## Crystals of four elements, calculated volume per atom, Poisson's ratio and longitudinal speed of sound

The table below lists the volume per atom, Poisson's ratio and longitudinal speed of sound of 13 crystals of four elements, calculated at the PET-MAD-S 1.6 level with UPET.

```
crystal	structure	volume per atom (Å³)	Poisson's ratio	longitudinal speed of sound (km/s)
Sc2InBN4	P2/m	12.9	0.268	6.5
Ta2NbW2C5	R-3m	10.8	0.282	5.9
AlGa4As3N2	R3m	17.6	0.279	5.5
Hf3Rh3SiGe2	P-6	16.1	0.280	4.8
Al2In2Se5S	C2	22.5	0.329	4.7
GaIn5SbP5	Pmm2	26.1	0.295	4.6
Mg3Cd5SeS7	R3m	24.8	0.371	4.5
GaIn2As2P	P3m1	25.6	0.284	4.4
CdAg2SiS4	I-42m	22.3	0.372	4.3
Mg3Zn2Cd4Se9	Cm	26.5	0.335	4.0
ZnCd3Te2Se2	Cmm2	30.2	0.330	3.5
CaZrAg2Pb2	P-62m	23.7	0.339	3.4
Pb4Te2SeS	C2/m	31.5	0.288	3.1
```

At the top of the range for Poisson's ratio is CdAg2SiS4, with 0.372. At the bottom is Sc2InBN4, with 0.268. Crystals whose longitudinal speed of sound is higher mostly show a lower Poisson's ratio. This does not hold for every pair. Mg3Cd5SeS7 has the higher longitudinal speed of sound (4.5 km/s against 3.1 km/s for Pb4Te2SeS), yet its Poisson's ratio is higher: 0.371 against 0.288. Splitting the table, the 4 crystals that contain cadmium give a mean Poisson's ratio of 0.352 and the others 0.294.

Whether each of these crystals can actually be prepared is not shown by such calculations, and some of them are purely hypothetical.